Below are 6 crystals that contain tellurium. For each, the table gives refractive index at 193 nm and reflectance at 589 nm, calculated with r2SCAN (shifted to the HSE12 gap) in VASP.

```
crystal,structure,refractive index at 193 nm,reflectance at 589 nm (%)
Ga2TeSeS,Cc,2.5,20
Cu2HgGeTeS3,Cm,2.2,30
Al3GaTe2Se2S2,P1,2.9,17
AlGaTeSeS,Cc,2.7,18
AlGa3Te2Se2S2,P1,2.6,19
Al2TeSeS,Cc,2.8,17
```

As a rule, a higher reflectance at 589 nm goes with a lower refractive index at 193 nm. Some crystals may not follow it.